## Calculated values of mean nearest-neighbour distance, Debye temperature and longitudinal speed of sound across crystals of three elements

Using PBE as implemented in VASP 6.6.1, we computed the mean nearest-neighbour distance, Debye temperature and longitudinal speed of sound of 7 crystals of three elements. The table below summarizes these values.

```
crystal   structure  mean nearest-neighbour distance (Å)  elastic Debye temperature (K)  longitudinal speed of sound (km/s)
Mg3Zn2O5       C2/m                                2.129                            667                                 7.6
InAlSb2         R3m                                2.740                            227                                 3.9
Pb4SeS3       Pm-3m                                3.034                            214                                 3.5
Si2Ge3Sn     Pmn2_1                                2.444                            363                                 5.3
ZnHgS2         P3m1                                2.438                            224                                 3.8
AlAsO3          R3m                                1.853                            462                                 6.1
CsTlI2       P4/mmm                                3.832                             86                                 1.9
```

The longitudinal speed of sound and the mean nearest-neighbour distance largely run against each other, so a higher longitudinal speed of sound mostly comes with a smaller mean nearest-neighbour distance. An exception is Mg3Zn2O5: its longitudinal speed of sound is higher than that of AlAsO3 (7.6 km/s against 6.1 km/s), yet its mean nearest-neighbour distance is larger (2.129 Å against 1.853 Å). The values of the mean nearest-neighbour distance span from 1.853 Å, found for AlAsO3, to 3.832 Å, found for CsTlI2.